The table lists the surface energy and mean nearest-neighbour distance of 16 films that contain tin, calculated with MACE-MPA-0 in MACE.

\begin{tabular}{lrrrr}
\hline
crystal & crystal structure & film & surface energy (J/m²) & mean nearest-neighbour distance (Å) \\
\hline
Si3SnC4(11-20) & P3m1 & 8.0 Å & 1.7 & 1.88 \\
GeSnO4(100) & Pmn2\_1 & 9.3 Å & 1.5 & 1.91 \\
TiSnO4(010) & Cmmm & 10.1 Å & 0.8 & 1.99 \\
ZnSn2O5(001) & Cmcm & 10.4 Å & 1.4 & 2.00 \\
HfSnO4(001) & P2\_1/c & 8.1 Å & 1.4 & 2.03 \\
MgSn2O3(010) & P2\_1/m & 4.0 Å & 0.3 & 2.09 \\
InNiAuSn(11-20) & P3m1 & 4.2 Å & 0.7 & 2.57 \\
Si2Sn(110) & I4/mmm & 4.7 Å & 0.4 & 2.60 \\
CuSn(11-20) & NiAs type & 4.1 Å & 0.7 & 2.61 \\
Sc2Ni2Sn(100) & P4/mbm & 10.7 Å & 1.3 & 2.61 \\
PbSnS2(110) & Pmc2\_1 & 8.9 Å & 0.2 & 2.64 \\
CsRbSnBr6(110) & F-43m & 11.8 Å & 0.1 & 2.90 \\
Cs2SnI4Br2(110) & Imm2 & 6.9 Å & 0.0 & 3.03 \\
SnTe(110) & rock salt & 6.8 Å & 0.4 & 3.13 \\
SnPb(11-20) & R-3m & 10.2 Å & 0.3 & 3.26 \\
BaSn(001) & Cmcm & 9.5 Å & 0.5 & 3.29 \\
\hline
\end{tabular}

The largest mean nearest-neighbour distance belongs to BaSn(001), at 3.29 Å, while Si3SnC4(11-20) has the smallest, at 1.88 Å. As a tendency, the mean nearest-neighbour distance decreases as the surface energy increases, so crystals with a higher surface energy mostly show a smaller mean nearest-neighbour distance. BaSn(001) goes against this tendency: its surface energy is higher than that of PbSnS2(110) (0.5 J/m² against 0.2 J/m²), yet its mean nearest-neighbour distance is larger (3.29 Å against 2.64 Å). Likewise, CuSn(11-20) has a higher surface energy than MgSn2O3(010) (0.7 J/m² and 0.3 J/m²), while its mean nearest-neighbour distance is larger, with 2.61 Å compared with 2.09 Å.